# Calculated density of states near the Fermi level and Fermi velocity for crystals of three elements

This table gives calculated density of states near the Fermi level and Fermi velocity of 13 crystals of three elements. The calculations were done with RPBE in GPAW 26.7.0. All structures were taken from an earlier relaxation with PBE. Mean atomic mass follows from the formula alone and is not a result of the calculations.

| crystal | DOS within 0.2 eV of the Fermi level (states/eV per atom) | mean atomic mass (u) | mean Fermi velocity (×10⁵ m/s) |
|---|---|---|---|
| YIrC2 (Amm2) | 0.239 | 76 | 4.0 |
| ZrWC2 (R-3m) | 0.293 | 75 | 5.8 |
| BSbP2 (R3m) | 0.295 | 49 | 5.4 |
| ZnSnTe2 (R-3m) | 0.306 | 110 | 6.9 |
| YPdC2 (Amm2) | 0.328 | 55 | 3.6 |
| ZrMoC2 (R-3m) | 0.331 | 53 | 4.8 |
| LiPd2Sn (Heusler) | 0.397 | 85 | 8.8 |
| CoPtB2 (Amm2) | 0.446 | 69 | 3.8 |
| ZrVC2 (R-3m) | 0.457 | 42 | 3.9 |
| NiAuBi2 (P-3m1) | 0.476 | 168 | 6.1 |
| InAgBi2 (Immm) | 0.481 | 160 | 8.1 |
| CoNiB2 (Amm2) | 0.527 | 35 | 3.2 |
| TiMoC (P3m1) | 0.610 | 52 | 2.0 |

LiPd2Sn has the highest Fermi velocity in the table (8.8 ×10⁵ m/s), and TiMoC has the lowest Fermi velocity (2.0 ×10⁵ m/s). Most crystals with a higher mean atomic mass also have a higher Fermi velocity, with some exceptions.

CoPtB2 and BSbP2 go against this. CoPtB2 has the higher mean atomic mass (69 u against 49 u), yet its Fermi velocity, 3.8 ×10⁵ m/s, is lower than that of BSbP2, 5.4 ×10⁵ m/s. NiAuBi2 and LiPd2Sn also run against the trend. The mean atomic mass of NiAuBi2 is higher (168 u against 85 u), but the Fermi velocity of NiAuBi2, 6.1 ×10⁵ m/s, is lower than the 8.8 ×10⁵ m/s found for LiPd2Sn. The mean Fermi velocity is 4.0 ×10⁵ m/s among the 6 crystals that contain carbon and 6.0 ×10⁵ m/s among the others.